Each row of the table is one of 16 films with (010) faces that contain molybdenum. The columns give the density of states near the Fermi level and work function. All entries were obtained with PBE in Quantum ESPRESSO.

```
crystal         crystal structure                     film  DOS within 0.2 eV of the Fermi level (states/eV per atom)  work function (eV)
MoSi2C3(010)                 Imm2                    4.8 Å                                                      0.152                5.32
W3MoSi8(010)                 Cmmm                   11.8 Å                                                      0.486                4.48
WMoSi4(010)                P2_1/m                    9.1 Å                                                      0.487                4.29
W2Mo(010)                    Fmmm                   11.3 Å                                                      0.727                4.67
TaWMo2(010)                     –    9 Å, W at the surface                                                      0.756                4.59
MoAsP(010)                 Cmc2_1                    5.8 Å                                                      0.810                4.79
TaNbMo2(010)                    –   9 Å, Nb at the surface                                                      0.841                4.52
NbWMo(010)                   Fmm2                    9.1 Å                                                      0.858                4.52
Ta2WMo2(010)                   Cm                    9.1 Å                                                      0.871                4.60
WMo2(010)                    Fmmm                    6.7 Å                                                      0.938                4.75
W4Mo(010)                    Fmmm                    6.7 Å                                                      0.943                4.83
NbMo(010)                    Cmmm                    9.1 Å                                                      0.981                4.48
TiTa2W2Mo(010)                  –  14 Å, Ti at the surface                                                      1.119                4.64
Nb2WMo2(010)                 Fmm2                    4.6 Å                                                      1.133                4.47
TiTaMo2(010)                    –   9 Å, Ti at the surface                                                      1.190                4.43
VNi4Mo(010)                     –   7 Å, Mo at the surface                                                      1.360                4.56
```

No crystal in the table exceeds the density of states near the Fermi level of VNi4Mo(010), which is 1.360 states/eV per atom. None falls below that of MoSi2C3(010), which is 0.152 states/eV per atom. The work functions and the densities of states near the Fermi level of these crystals appear unrelated.

The 3 crystals that contain silicon have a mean density of states near the Fermi level of 0.375 states/eV per atom. The others have a mean of 0.964 states/eV per atom. Compare TaNbMo2(010) with VNi4Mo(010). Their work functions nearly match, 4.52 eV against 4.56 eV. Their densities of states near the Fermi level, 0.841 states/eV per atom and 1.360 states/eV per atom, are clearly apart.